The calculations cover 14 crystals that contain silicon. They were run with SevenNet-0 in SevenNet. The table collects the resulting minimum optical phonon frequency and density.

| crystal | min. optical phonon at Γ (cm⁻¹) | density (g/cm³) |
|---|---|---|
| Si3SnO8 (R3m) | -197.28 | 2.312 |
| SrHfRu6Si4 (P6/mmm) | -117.64 | 8.446 |
| In2SiGeO7 (Pm) | -36.52 | 5.258 |
| CdSi2SnO7 (C2) | 42.33 | 4.861 |
| Si5Ge3SnC3 (Cm) | 56.82 | 4.505 |
| CoPtW8Si2 (P422) | 59.34 | 16.540 |
| Si2Ge3Sn (Imm2) | 66.66 | 4.515 |
| Ni3IrSi2 (P-3m1) | 66.68 | 10.030 |
| HfSiGeSnO8 (Imm2) | 67.30 | 6.808 |
| VW3Si8 (Immm) | 87.75 | 8.481 |
| Zr2TiNbSi4 (Pm) | 104.50 | 5.469 |
| Si6GeSn (R3m) | 107.83 | 3.369 |
| Mg4SiGeO8 (P3m1) | 124.37 | 3.487 |
| SiC (R-3m) | 211.51 | 3.114 |

The highest density in the table is that of CoPtW8Si2. The lowest is that of Si3SnO8. For these crystals, the minimum optical phonon frequency and the density appear unrelated.

A phonon frequency below zero appears in this table. This sign denotes an imaginary frequency. So the structure is not stable in this form.